Crystals that contain strontium: density and volume per atom

The density and volume per atom tabulated here were calculated for 11 crystals that contain strontium. The calculations used PET-MAD-S 1.6 and were run in UPET. The mean atomic mass listed here requires no calculation beyond averaging the atomic masses in the formula.

```
crystal      structure  density (g/cm³)  mean atomic mass (u)  volume per atom (Å³)
SrIn2         P6_3/mmc            5.885                   106                  29.8
SrCaS2          P4/mmm            3.118                    48                  25.5
SrAlSi           P-6m2            3.181                    48                  24.8
Sr2Cu2SiGe        Pmm2            4.845                    67                  23.0
SrSnO2             R3m            5.330                    60                  18.6
Sr2ZrO4         I4/mmm            5.068                    47                  15.5
SrO2            I4/mmm            4.740                    40                  14.0
Sr2HfTiO6         I4/m            6.471                    50                  12.8
Sr4ZrTi3O12       Pmmm            5.160                    39                  12.5
Sr2LiReO6        Fm-3m            6.388                    46                  12.1
SrTiO3             R3m            5.098                    37                  12.0
```

Of the crystals listed, SrIn2 has the largest volume per atom, at 29.8 Å³, and SrTiO3 the smallest volume per atom, at 12.0 Å³. On balance, a larger volume per atom goes with a higher mean atomic mass in this set. An exception is SrCaS2 compared with SrSnO2: although the volume per atom of SrCaS2 is larger (25.5 Å³ against 18.6 Å³), its mean atomic mass is lower (48 u against 60 u). If the table is divided according to whether the crystals contain oxygen, the 7 that do have a mean volume per atom of 13.9 Å³ and the rest 25.8 Å³.